Calculated volume per atom, shear modulus, maximum zone-centre phonon frequency without LO shift and Poisson's ratio of crystals that contain tantalum

Listed here are volume per atom, shear modulus, maximum zone-centre phonon frequency without LO shift and Poisson's ratio for 9 crystals that contain tantalum. They were obtained from calculations with MACE at the MACE-MPA-0 level.

| crystal | volume per atom (Å³) | shear modulus (GPa) | max. phonon at Γ, no LO shift (cm⁻¹) | Poisson's ratio |
|---|---|---|---|---|
| TaCo2Ir (P4/mmm) | 13.2 | 146.03 | 212 | 0.2856 |
| NaTaO2 (P6_3/mmc) | 11.0 | 106.80 | 607 | 0.2417 |
| TiTaNbCo9 (P4mm) | 12.0 | 102.51 | 272 | 0.2954 |
| TaNiO4 (Cmmm) | 11.5 | 74.72 | 697 | 0.2659 |
| LuTaO4 (Pc) | 12.3 | 63.26 | 803 | 0.3139 |
| TaRuS4 (P2_1/c) | 16.8 | 60.94 | 348 | 0.3152 |
| HfTaSi2 (Pmmm) | 16.6 | 54.15 | 363 | 0.3325 |
| Ta2NbPN2 (Pm) | 13.5 | 40.34 | 405 | 0.3844 |
| TaAlCuAg (F-43m) | 15.4 | 26.98 | 253 | 0.4163 |

In this table the Poisson's ratio is highest for TaAlCuAg and lowest for NaTaO2, with values of 0.4163 and 0.2417. The Poisson's ratio and the shear modulus broadly move in opposite directions: a higher Poisson's ratio usually comes with a lower shear modulus. TaCo2Ir and NaTaO2 do not follow this tendency. TaCo2Ir has the higher Poisson's ratio (0.2856 against 0.2417), but its shear modulus (146.03 GPa) is higher than that of NaTaO2 (106.80 GPa). For the 3 crystals in the table that contain oxygen, the Poisson's ratio averages 0.2738. The remaining crystals average 0.3382.